Point defects in crystals that contain oxygen: defect formation energy and outward shift of the neighbours

This brief collects calculated values of defect formation energy and outward shift of the neighbours for 16 point defects in crystals that contain oxygen. All calculations were done with MACE-MPA-0 in MACE.

| crystal | crystal structure | defect | defect formation energy (eV) | mean outward shift of neighbours (Å) |
|---|---|---|---|---|
| Hf4Si2GeSnO16 | P-4m2 | O vacancy (site 2 of 4), cell of 23 atoms | 3.67 | −0.45 |
| MgZn4CdO6 | Pmm2 | O vacancy (next to 1 Cd and 3 Zn), cell of 23 atoms | 3.79 | −0.18 |
| Al2GaInO6 | R3 | Al-on-In antisite, cell of 40 atoms | −3.36 | −0.17 |
| Ta2Zn3O8 | C2/c | Ta-on-Zn antisite (site 1 of 2), cell of 26 atoms | 1.18 | −0.09 |
| AlGa2InO6 | R3 | Al-on-Ga antisite (site 2 of 2), cell of 40 atoms | −2.81 | −0.06 |
| La3YO6 | P3m1 | O vacancy (site 3 of 6), cell of 29 atoms | 5.74 | −0.02 |
| MgZnO2 | R3m | Mg-on-Zn antisite, cell of 28 atoms | −2.33 | −0.02 |
| MgZn3O4 | Pmm2 | Zn-on-Mg antisite, cell of 32 atoms | 2.38 | 0.02 |
| ScZnInO4 | R3m | Zn-on-Sc antisite, cell of 28 atoms | 5.30 | 0.02 |
| TiIrO4 | Cmmm | Ir-on-Ti antisite, cell of 24 atoms | 6.27 | 0.03 |
| Al2SiO5 | Pnma | Al vacancy (4-fold site), cell of 31 atoms | 12.68 | 0.08 |
| AlCuO2 | R-3m | Cu-on-Al antisite, +0.8% biaxial strain in the (0001) plane, cell of 28 atoms | 6.40 | 0.12 |
| Al3GaO6 | R3 | Al vacancy (site 2 of 3), cell of 39 atoms | 11.81 | 0.15 |
| La2O3 | P6/mmm | O vacancy, cell of 29 atoms | 4.27 | 0.16 |
| Mg2Al3GaO8 | C2/m | Al vacancy (4-fold site), cell of 27 atoms | 12.01 | 0.21 |
| Mg2Zn2CdO5 | R3m | Mg vacancy (site 1 of 2), cell of 29 atoms | 7.57 | 0.29 |

The largest outward shift of the neighbours in the table belongs to the Mg vacancy in Mg2Zn2CdO5, at 0.29 Å, and the smallest to the O vacancy in Hf4Si2GeSnO16, at −0.45 Å. As a rule, the defect formation energy is higher where the outward shift of the neighbours is larger, though the trend is not strict. Compare the Al-on-Ga antisite in AlGa2InO6 with the O vacancy in Hf4Si2GeSnO16: the outward shift of the neighbours is −0.06 Å for the Al-on-Ga antisite in AlGa2InO6 and −0.45 Å for the O vacancy in Hf4Si2GeSnO16, so the Al-on-Ga antisite in AlGa2InO6 has the larger outward shift of the neighbours. Its defect formation energy, however, is lower, −2.81 eV against 3.67 eV. A further case is the Mg-on-Zn antisite in MgZnO2 compared with the O vacancy in MgZn4CdO6. Although the Mg-on-Zn antisite in MgZnO2 has the larger outward shift of the neighbours (−0.02 Å versus −0.18 Å), its defect formation energy is lower, at −2.33 eV versus 3.79 eV. All defects are taken as neutral. Their energies refer to atoms exchanged with the pure elements.